Calculated electron affinity, ionisation energy and band gap of films with (110) faces

The electron affinity, ionisation energy and band gap shown here for 8 films with (110) faces are calculated values. VASP 6.6.1 was used, with r2SCAN as the method. All structures had been relaxed beforehand, with PBE.

```json
[
  {"crystal": "Pb2SeS(110)", "crystal structure": "P4/mmm", "film": "12.2 Å", "electron affinity (eV)": 3.2, "ionisation energy (eV)": 4.7, "band gap (eV)": 1.5},
  {"crystal": "PbSe(110)", "crystal structure": "rock salt", "film": "11.0 Å", "electron affinity (eV)": 4.3, "ionisation energy (eV)": 4.6, "band gap (eV)": 0.3},
  {"crystal": "CsRbClF(110)", "crystal structure": "P4mm", "film": "9.5 Å", "electron affinity (eV)": 0.7, "ionisation energy (eV)": 5.9, "band gap (eV)": 5.2},
  {"crystal": "SiGe(110)", "crystal structure": "zinc blende", "film": "9.9 Å, H-capped", "electron affinity (eV)": 3.3, "ionisation energy (eV)": 4.7, "band gap (eV)": 1.4},
  {"crystal": "SiC(110)", "crystal structure": "zinc blende", "film": "12.4 Å, H-capped", "electron affinity (eV)": 3.1, "ionisation energy (eV)": 5.3, "band gap (eV)": 2.2},
  {"crystal": "BN(110)", "crystal structure": "zinc blende", "film": "16.7 Å", "electron affinity (eV)": 3.8, "ionisation energy (eV)": 7.0, "band gap (eV)": 3.1},
  {"crystal": "PbS(110)", "crystal structure": "rock salt", "film": "8.5 Å", "electron affinity (eV)": 3.2, "ionisation energy (eV)": 4.9, "band gap (eV)": 1.7},
  {"crystal": "ScAlN2(110)", "crystal structure": "P4/mmm", "film": "4.3 Å", "electron affinity (eV)": 2.2, "ionisation energy (eV)": 3.7, "band gap (eV)": 1.4}
]
```

For BN(110), an ionisation energy of 7.0 eV is calculated, which is the highest in the table. The lowest ionisation energy is that of ScAlN2(110), 3.7 eV. A tendency can be seen for the ionisation energy to be higher in crystals whose band gap is larger. An exception is found for CsRbClF(110) and BN(110): the band gap of CsRbClF(110) is larger (5.2 eV against 3.1 eV), yet its ionisation energy is lower (5.9 eV against 7.0 eV).